# Lattice parameter c and band gap in a set of crystals of space group P31m that contain carbon

I used the unnamed code with PBEsol to calculate the lattice parameter c and band gap of 9 crystals of space group P31m that contain carbon, and the table lists the results.

```
crystal	c (Å)	band gap (eV)
NbV5C3	4.57	0.00
Ti5NbC3	4.88	0.00
Ta5NbC3	4.93	0.00
Hf5NbC3	5.21	0.00
Si6GeC5	5.27	1.40
Si3Ge2PbC6	5.31	1.66
Si3GePb2C6	5.47	1.18
SiSn5C6	5.68	1.49
Si2SnC	6.09	0.21
```

Crystals with a larger lattice parameter c mostly have a larger band gap as well. Si2SnC does not fit this tendency: its lattice parameter c is larger than that of Si3Ge2PbC6 (6.09 Å against 5.31 Å), yet its band gap is smaller (0.21 eV against 1.66 eV). The 4 crystals that contain niobium have a mean lattice parameter c of 4.90 Å, and the others one of 5.56 Å.

PBEsol usually gives band gaps that are smaller than measured.